Calculations with VASP at the PBE level have now been completed for 6 crystals of four elements, and the table gives their volume per atom, density and degree of spin polarisation near the Fermi level. Unlike the other columns, the mean atomic mass comes from the formula and not from the calculations.

| crystal | structure | volume per atom (Å³) | density (g/cm³) | mean atomic mass (u) | degree of spin polarisation (%) |
|---|---|---|---|---|---|
| LiCuPt2O6 | R32 | 10.598 | 8.7 | 56 | 20.2 |
| Fe2NiPdB2 | Fmm2 | 9.818 | 8.4 | 50 | 28.8 |
| TaFePb2S6 | Fm-3m | 21.843 | 6.4 | 84 | 33.2 |
| Cr2FeSnC | P4/mmm | 12.186 | 7.9 | 58 | 38.4 |
| MnCoCuPd | Pmm2 | 13.177 | 8.9 | 71 | 60.8 |
| Gd2MnAlO6 | R-3 | 11.145 | 7.3 | 49 | 99.1 |

Among these crystals, TaFePb2S6 has the largest volume per atom (21.843 Å³) and Fe2NiPdB2 the smallest (9.818 Å³). Looking across the table, volume per atom and mean atomic mass tend to rise together, although the trend is not strict. Against this trend, Gd2MnAlO6 has a larger volume per atom than LiCuPt2O6 (11.145 Å³ and 10.598 Å³), but its mean atomic mass of 49 u is lower than the 56 u of LiCuPt2O6.